## Band gap and density of crystals of space group R3c

The table lists band gap and density for 17 crystals of space group R3c, all computed with PBE in VASP.

```
crystal  band gap (eV)  density (g/cm³)
ZnSiTe3           0.00              5.8
PbGeO3            0.00              9.2
VRuO3             0.00              6.5
VCrO3             0.00              5.1
KGaBr3            0.00              3.6
MnTlO3            0.00              8.8
AlGaSe3           0.00              5.1
AgSe3N            0.00              5.5
Zr3PC             0.00              5.9
KHgBr3            0.41              4.6
LiSbS3            0.52              3.6
NaTaS3            1.06              4.6
Ag3AsS3           1.17              5.2
AlInS3            1.38              4.0
TaAgO3            1.92              9.0
AgNbO3            2.16              6.6
MgZrO3            4.73              4.6
```

The density of VRuO3 and AgNbO3 is nearly the same, 6.5 g/cm³ vs 6.6 g/cm³, while the band gap is 0.00 eV vs 2.16 eV. There is no clear relation between the density and the band gap in this table. Split the table: the 7 crystals that contain oxygen average 7.1 g/cm³ in density, the others 4.8 g/cm³. The band gaps here are from PBE, which typically gives values smaller than measured.